We calculated the lattice parameter a, minimum direct gap and density of 9 crystals of space group P4mm that contain oxygen with PBE, using SIESTA, and collected the results in the table. Mean atomic masses were taken from the formulas, not from the calculations.

| crystal | a (Å) | minimum direct gap (eV) | mean atomic mass (u) | density (g/cm³) |
|---|---|---|---|---|
| ZrSnPb2O6 | 4.1875 | 2.3 | 72.0 | 8.076 |
| CaZr2PbO6 | 4.1307 | 3.4 | 52.6 | 5.925 |
| SrTi2PbO6 | 3.9421 | 2.5 | 48.7 | 6.446 |
| RbNbO3 | 3.8590 | 2.5 | 45.3 | 4.459 |
| BaSrTi2O6 | 5.6195 | 1.8 | 41.7 | 5.414 |
| KNbO3 | 4.0088 | 2.3 | 36.0 | 4.487 |
| CaZrO3 | 4.0562 | 3.9 | 35.9 | 4.100 |
| LiNbO3 | 3.9248 | 2.5 | 29.6 | 3.816 |
| CaTiO3 | 3.8251 | 2.9 | 27.2 | 3.672 |

In most cases a crystal with a higher density than another also has a larger lattice parameter a. BaSrTi2O6 and SrTi2PbO6 break the rule: SrTi2PbO6 has a higher density (6.446 g/cm³ against 5.414 g/cm³) and still a smaller lattice parameter a (3.9421 Å against 5.6195 Å). Start with the extremes: the lattice parameter a is largest for BaSrTi2O6, at 5.6195 Å, and smallest for CaTiO3, at 3.8251 Å.